### Calculated ionisation energy, electron affinity and band gap of films that contain magnesium

For 11 films that contain magnesium, the ionisation energy, electron affinity and band gap were calculated with PBE, using CP2K, and are collected in the following table. The calculations were done on structures that had previously been relaxed with PBEsol.

```
crystal,crystal structure,film,ionisation energy (eV),electron affinity (eV),band gap (eV)
Mg3Zn2O5(100),C2/m,4.3 Å,4.17,4.08,0.0
Mg3Zn5Ni2O10(11-20),–,"8 Å, Ni at the surface",5.20,4.89,0.3
MgGeN2(11-20),R-3m,5.9 Å,4.49,3.74,0.8
MgZn3Hg2O6(100),C2,10.1 Å,5.88,5.09,0.8
MgCoF4(010),Cmmm,6.6 Å,5.61,4.80,0.8
Mg4ZnO5(110),C2/m,5.6 Å,4.68,3.38,1.3
Mg3ZnO4(11-20),R-3m,6.0 Å,4.89,3.43,1.5
MgGaInO4(11-20),R3m,5.0 Å,5.85,4.21,1.6
Mg2Pt3O8(0001),R-3m,4.8 Å,4.33,2.66,1.7
CaMgTe2(11-20),P3m1,7.1 Å,4.62,2.36,2.3
Mg2P2O7(110),C2/m,10.0 Å,7.32,2.44,4.9
```

The electron affinity ranges from 2.36 eV for CaMgTe2(11-20) to 5.09 eV for MgZn3Hg2O6(100). The band gap and the electron affinity broadly run in opposite directions: the crystals with a larger band gap mostly have a smaller electron affinity. Against this tendency, MgZn3Hg2O6(100) has a larger band gap than Mg3Zn2O5(100) (0.8 eV against 0.0 eV) and still a larger electron affinity (5.09 eV against 4.08 eV). MgGaInO4(11-20) and MgGeN2(11-20) also depart from the tendency. Of the two, the larger band gap belongs to MgGaInO4(11-20) (1.6 eV versus 0.8 eV), whereas the electron affinity of MgGaInO4(11-20), 4.21 eV, is larger than the 3.74 eV of MgGeN2(11-20).